### The volume per atom, density of states at the Fermi level and lattice parameter c of crystals of the CdI2 type that contain tellurium

Using VASP 6.6.1 and the rVV10 method, we computed the volume per atom, density of states at the Fermi level and lattice parameter c for 6 crystals of the CdI2 type that contain tellurium, and the table gathers them in one place.

| crystal | volume per atom (Å³) | DOS at the Fermi level (states/eV per atom) | c (Å) |
|---|---|---|---|
| CrTe2 | 26.80 | 0.529 | 6.1737 |
| TiTe2 | 28.08 | 0.518 | 6.6300 |
| RhTe2 | 25.70 | 0.627 | 5.5706 |
| ZrTe2 | 31.55 | 0.315 | 6.7542 |
| IrTe2 | 26.12 | 0.685 | 5.5844 |
| WTe2 | 26.98 | 0.351 | 7.2044 |

- The largest volume per atom belongs to ZrTe2 (31.55 Å³), while RhTe2 has the smallest (25.70 Å³).
- The density of states at the Fermi level and the volume per atom are broadly linked in an inverse way, in that crystals with a higher density of states at the Fermi level mostly show a smaller volume per atom.
- Compare TiTe2 and WTe2: the density of states at the Fermi level is higher for TiTe2 (0.518 states/eV per atom, against 0.351 states/eV per atom), while the volume per atom is larger (28.08 Å³, against 26.98 Å³).